Computed effective hole mass and minimum direct gap of sheets that contain selenium

Listed are 6 sheets that contain selenium with their effective hole mass and minimum direct gap, as calculated in GPAW 26.7.0 with PBEsol+D3(BJ). Relaxation of the structures had been done with r2SCAN+D3(BJ), ahead of the calculations listed here.

```
crystal	form	hole mass (mₑ)	minimum direct gap (eV)
InSe	single layer	3.9	1.6
GaSe	3 layers	2.5	1.3
AlSe	4 layers	0.9	2.0
GaSb3Te2SeS3	single layer	0.7	0.6
SiSeS	3 layers	0.4	1.1
SnSe2	2 layers	0.3	1.0
```

The effective hole mass ranged from 0.3 mₑ for SnSe2 to 3.9 mₑ for InSe. A tendency showed between effective hole mass and minimum direct gap: the two mostly rose together. InSe and AlSe did not fit the tendency. InSe had the larger effective hole mass, 3.9 mₑ against 0.9 mₑ, and still the smaller minimum direct gap, 1.6 eV against 2.0 eV.